# A comparison of density of states near the Fermi level and work function in films with (010) faces

In the following table, 9 films with (010) faces are compared by their density of states near the Fermi level and work function. These values come from calculations with LDA in SIESTA 5.4.2. For the relaxation of the crystal structures, PBE was used, a different method from the one behind these values.

```
crystal        crystal structure    film  DOS within 0.2 eV of the Fermi level (states/eV per atom)  work function (eV)
ZrTa2C3(010)                Immm   9.1 Å                                                      0.207               3.535
ZrHfTiN3(010)               Imm2   6.7 Å                                                      0.353               2.722
Ta2NbCN2(010)               Amm2  18.5 Å                                                      0.391               4.477
CoNiGe2(010)              Pmc2_1   5.9 Å                                                      0.477               4.398
ScNbSi2(010)              Pmc2_1  15.6 Å                                                      0.551               3.592
NiIrSi2(010)              Pmc2_1   6.0 Å                                                      0.612               4.794
TaVH(010)                   Fdd2   4.5 Å                                                      0.775               4.409
CoWP(010)                   Pnma   7.5 Å                                                      0.990               4.913
TaMo(010)                   Cmmm   7.0 Å                                                      1.030               4.568
```

The density of states near the Fermi level ranges from 0.207 states/eV per atom for ZrTa2C3(010) up to 1.030 states/eV per atom for TaMo(010). As a rough trend, the work function is larger for crystals whose density of states near the Fermi level is higher. ScNbSi2(010) and Ta2NbCN2(010) go against this tendency. ScNbSi2(010) has the higher density of states near the Fermi level of the two (0.551 states/eV per atom against 0.391 states/eV per atom), but its work function (3.592 eV) is smaller than that of Ta2NbCN2(010) (4.477 eV).